Set: 11 crystals of space group R3c. Quantities: minimum optical phonon frequency and formation energy. Source: r2SCAN calculations in the unnamed plane-wave code.

<table>
<tr><th>crystal</th><th>min. optical phonon at Γ (cm⁻¹)</th><th>formation energy (eV/atom)</th></tr>
<tr><td>Ag3AsO4</td><td>29.1</td><td>-0.7518</td></tr>
<tr><td>MgTiO3</td><td>250.0</td><td>-3.2226</td></tr>
<tr><td>ZnGeO3</td><td>125.8</td><td>-1.6902</td></tr>
<tr><td>ScGaO3</td><td>174.7</td><td>-2.9232</td></tr>
<tr><td>AlInO3</td><td>151.0</td><td>-2.5202</td></tr>
<tr><td>ZnSnO3</td><td>109.9</td><td>-1.7432</td></tr>
<tr><td>NaBiO3</td><td>151.1</td><td>-1.2308</td></tr>
<tr><td>LiNbO3</td><td>156.2</td><td>-2.7985</td></tr>
<tr><td>Ag3PO4</td><td>28.8</td><td>-1.2247</td></tr>
<tr><td>MgHfO3</td><td>159.9</td><td>-3.4382</td></tr>
<tr><td>AlBiO3</td><td>76.6</td><td>-2.2643</td></tr>
</table>

A higher minimum optical phonon frequency usually goes with a lower formation energy in this table. The trend fails for NaBiO3 against AlBiO3. Minimum optical phonon frequency: 151.1 cm⁻¹ and 76.6 cm⁻¹. Formation energy: -1.2308 eV/atom and -2.2643 eV/atom. The formation energy of NaBiO3 is higher despite the higher minimum optical phonon frequency. Of all entries, MgTiO3 shows the highest minimum optical phonon frequency, 250.0 cm⁻¹. At the other end is Ag3PO4, with 28.8 cm⁻¹. AlInO3 and NaBiO3 nearly match in minimum optical phonon frequency (151.0 cm⁻¹, 151.1 cm⁻¹). In formation energy they are well apart (-2.5202 eV/atom, -1.2308 eV/atom).